**Band gap, formation energy and Young's modulus of crystals with the fluorite structure**

Here 6 crystals with the fluorite structure appear with their band gap, formation energy and Young's modulus, each computed with LDA using GPAW.

```
crystal  band gap (eV)  formation energy (eV/atom)  Young's modulus (GPa)
NiSi2            0.000                      -0.458                    148
CoSi2            0.000                      -0.607                    202
PdGe2            0.000                      -0.258                     25
CeO2             1.970                      -3.768                    229
ZrO2             3.374                      -3.853                    314
HfO2             3.696                      -3.850                    329
```

In most pairs of crystals, the one with the higher Young's modulus has the lower formation energy. HfO2 and ZrO2 go against this tendency: HfO2 has the higher Young's modulus (329 GPa against 314 GPa), yet its formation energy is higher (-3.850 eV/atom against -3.853 eV/atom). The mean Young's modulus is 291 GPa for the 3 crystals that contain oxygen and 125 GPa for all others. HfO2 has the highest Young's modulus in the table, 329 GPa, and PdGe2 the lowest, 25 GPa. As is usual for LDA, the calculated band gaps are likely smaller than the measured ones.